### Table of density and mean nearest-neighbour distance for crystals that contain tungsten

What follows is a table of density and mean nearest-neighbour distance for 10 crystals that contain tungsten, computed with PBE in Quantum ESPRESSO 7.5. Keep in mind that PBE tends to overestimate volumes a little, which makes the densities slightly too low.

\begin{tabular}{lrrr}
\hline
crystal & structure & density (g/cm³) & mean nearest-neighbour distance (Å) \\
\hline
W2Si & I4/mcm & 14.94 & 2.528 \\
TiTaW2 & Cmm2 & 14.81 & 2.743 \\
ZrMnOsW & I-4m2 & 13.79 & 2.730 \\
WAs2 & P6\_3/mmc & 9.40 & 2.491 \\
HfWO5 & Cc & 8.22 & 1.867 \\
WSiGe & Cmcm & 10.83 & 2.651 \\
NiWSi4 & C2/m & 6.82 & 2.375 \\
TiTa4WC6 & P3m1 & 13.03 & 2.211 \\
TiWSi4 & F222 & 6.86 & 2.515 \\
WN2 & Fd-3m & 4.49 & 1.852 \\
\hline
\end{tabular}

The density is highest for W2Si (14.94 g/cm³) and lowest for WN2 (4.49 g/cm³). The density and the mean nearest-neighbour distance mostly move together in this table, with a higher density usually meaning a larger mean nearest-neighbour distance.

Compare TiTa4WC6 with TiWSi4: the density is 13.03 g/cm³ for TiTa4WC6 and 6.86 g/cm³ for TiWSi4, so TiTa4WC6 has the higher density. Even so, its mean nearest-neighbour distance of 2.211 Å is smaller than the 2.515 Å of TiWSi4. Another pair that does not fit is W2Si and ZrMnOsW. Although W2Si has the higher density, at 14.94 g/cm³ versus 13.79 g/cm³, its mean nearest-neighbour distance is smaller: 2.528 Å against 2.730 Å for ZrMnOsW.